### Computed density, formation energy and mean nearest-neighbour distance of selected crystals that contain indium

For 10 crystals that contain indium, the density, formation energy and mean nearest-neighbour distance were calculated with PBEsol using the unnamed code. The results are given in the table.

<table>
<tr><th>crystal</th><th>density (g/cm³)</th><th>formation energy (eV/atom)</th><th>mean nearest-neighbour distance (Å)</th></tr>
<tr><td>Ti4In2CO (P-3m1)</td><td>6.50</td><td>-1.0982</td><td>2.3098</td></tr>
<tr><td>InTe (I4/mcm)</td><td>6.58</td><td>-0.2528</td><td>2.9984</td></tr>
<tr><td>AlInBiP (R3m)</td><td>5.64</td><td>-0.0003</td><td>2.5803</td></tr>
<tr><td>InSn2 (P2)</td><td>7.30</td><td>0.0010</td><td>3.0201</td></tr>
<tr><td>ZrInN2 (P4/mmm)</td><td>7.80</td><td>-0.7005</td><td>2.2990</td></tr>
<tr><td>AlGa5In2As8 (I-4m2)</td><td>5.21</td><td>-0.2833</td><td>2.4824</td></tr>
<tr><td>Al2GaInSbN3 (P1)</td><td>5.40</td><td>-0.3461</td><td>2.0103</td></tr>
<tr><td>InPd4 (P-6m2)</td><td>11.34</td><td>-0.0617</td><td>2.7116</td></tr>
<tr><td>MgInPO5 (P2_1/c)</td><td>4.04</td><td>-2.2412</td><td>1.7054</td></tr>
<tr><td>Al3Ga2InAs6 (P1)</td><td>4.61</td><td>-0.3484</td><td>2.4627</td></tr>
</table>

Crystals with a larger mean nearest-neighbour distance tend to have a higher formation energy, although not without exception. Ti4In2CO and Al2GaInSbN3 do not follow this trend. Ti4In2CO has the larger mean nearest-neighbour distance (2.3098 Å against 2.0103 Å), but its formation energy is lower (-1.0982 eV/atom against -0.3461 eV/atom). A further exception is InTe: its mean nearest-neighbour distance of 2.9984 Å is larger than that of AlInBiP (2.5803 Å), yet its formation energy of -0.2528 eV/atom is lower than that of AlInBiP (-0.0003 eV/atom).